**Table of mean nearest-neighbour distance and work function for films with (010) faces**

Using VASP at the PBEsol level, we calculated the mean nearest-neighbour distance and work function of 15 films with (010) faces. The results are tabulated below.

```
crystal          crystal structure                     film  mean nearest-neighbour distance (Å)  work function (eV)
LiB2C4(010)                   Amm2                   11.8 Å                               1.5693                5.94
CoAs(010)                     Pnma                    6.9 Å                               2.2650                4.94
TiNiS2(010)                   Imm2                    5.6 Å                               2.2931                4.81
Ta2AsP(010)                   Imm2                   10.2 Å                               2.5130                4.74
TiTaSi4(010)                  Amm2                    5.3 Å                               2.4869                4.68
Co3PdPt2O6(010)               C2/m                    4.2 Å                               1.8601                4.66
PdSi(010)                     Pnma                    5.2 Å                               2.3858                4.65
Ti2AlCo2Ir(010)               Amm2                    7.5 Å                               2.4238                4.44
InAg4AuSn2(010)                  –  10 Å, Au at the surface                               2.7753                4.44
Pb4Te2SeS(010)                C2/m                    6.6 Å                               2.9408                4.39
InS(010)                      Pnnm                   16.0 Å                               2.5516                4.36
CoCuSi2(010)                Pmc2_1                   11.3 Å                               2.2856                4.09
Ti2Mo2CN(010)                 Imm2                    6.3 Å                               2.0140                4.00
TiSi(010)                     Cmmm                    8.3 Å                               2.6172                3.64
HfTaNbC3(010)                 Imm2                    9.0 Å                               2.1600                3.53
```

In terms of work function, the extremes are LiB2C4(010) (5.94 eV) and HfTaNbC3(010) (3.53 eV). In this table, the mean nearest-neighbour distance and the work function show no clear relationship.